Worked example: distance to the site's neighbours, change in volume per atom and gap between filled and empty levels of point defects in crystals that contain oxygen

This table gives calculated values of distance to the site's neighbours, change in volume per atom and gap between filled and empty levels for 9 point defects in crystals that contain oxygen. The calculations were done with HSE06 in VASP 6.6.1.

\begin{tabular}{lrrrrr}
\hline
crystal & crystal structure & defect & mean distance to neighbours (Å) & change in volume (\%) & gap between filled and empty levels (eV) \\
\hline
MgAl2O4 & spinel & 12.5\% Se & 2.3408 & 11.8 & 3.62 \\
Ba3Nb2O8 & R-3m & 12.5\% S & 2.3207 & 11.0 & 5.08 \\
Si2N2O & Cmc2\_1 & 25\% Sb & 2.4643 & 5.3 & 1.26 \\
Ba5Ta4O15 & P-3m1 & H-doped, cell of 24 atoms & 2.0133 & 0.3 & 0.00 \\
Sc2Si2O7 & C2/m & Y-doped, cell of 33 atoms & 2.2790 & 1.6 & 6.47 \\
HfO2 & P4\_2/nmc & Ce-doped, cell of 24 atoms & 2.2377 & 2.7 & 3.98 \\
WO3 & P4/nmm & 25\% Bi & 2.0312 & 4.1 & 0.00 \\
Al4CO4 & Cmc2\_1 & 12.5\% S & 2.1891 & 5.3 & 3.02 \\
YGaO3 & P6\_3cm & Zn-doped, cell of 30 atoms & 2.0332 & 0.6 & 1.10 \\
\hline
\end{tabular}

The change in volume per atom ranges from 0.3 % for H-doped Ba5Ta4O15 up to 11.8 % for MgAl2O4 with 12.5% Se. In most cases, a crystal whose distance to the site's neighbours is larger also has a larger change in volume per atom. Compared with WO3 with 25% Bi, Y-doped Sc2Si2O7 has the larger distance to the site's neighbours (2.2790 Å against 2.0312 Å), yet its change in volume per atom of 1.6 % is smaller than the 4.1 % of WO3 with 25% Bi.